## Calculated Young's modulus, mean nearest-neighbour distance and elastic constant C12 of crystals with the Heusler structure

The table below lists the Young's modulus, mean nearest-neighbour distance and elastic constant C12 of 13 crystals with the Heusler structure, as calculated with r2SCAN in VASP 6.6.1.

```
crystal  Young's modulus (GPa)  mean nearest-neighbour distance (Å)  C12 (GPa)
LaTlHg2                   31.0                                3.263       52.4
LaMg2Ag                   46.2                                3.132       35.9
MgScAg2                   82.7                                2.906       69.1
MgAlAg2                   99.7                                2.795       81.8
MgNi2Sb                  125.9                                2.646      113.6
TaFe2W                   203.3                                2.629      187.0
AlRu2Mo                  254.7                                2.634      219.7
ScTaFe2                  264.2                                2.644       95.2
ZrFe2Sn                  287.9                                2.684      109.7
AlGaRu2                  289.6                                2.590      167.7
HfRu2Sn                  310.9                                2.771      136.7
NbAlRu2                  340.8                                2.665      155.1
NbAlFe2                  357.4                                2.543      131.4
```

A higher elastic constant C12 tends to go with a smaller mean nearest-neighbour distance in this table. This does not hold for HfRu2Sn and ScTaFe2. The elastic constant C12 of HfRu2Sn is higher (136.7 GPa against 95.2 GPa), but its mean nearest-neighbour distance is larger (2.771 Å against 2.644 Å). The tendency is also not followed by AlRu2Mo and NbAlFe2. For AlRu2Mo, the elastic constant C12 (219.7 GPa) is higher than for NbAlFe2 (131.4 GPa), but the mean nearest-neighbour distance (2.634 Å) is larger than for NbAlFe2 (2.543 Å). Of the crystals listed, LaTlHg2 has the largest mean nearest-neighbour distance, at 3.263 Å, and NbAlFe2 the smallest, at 2.543 Å.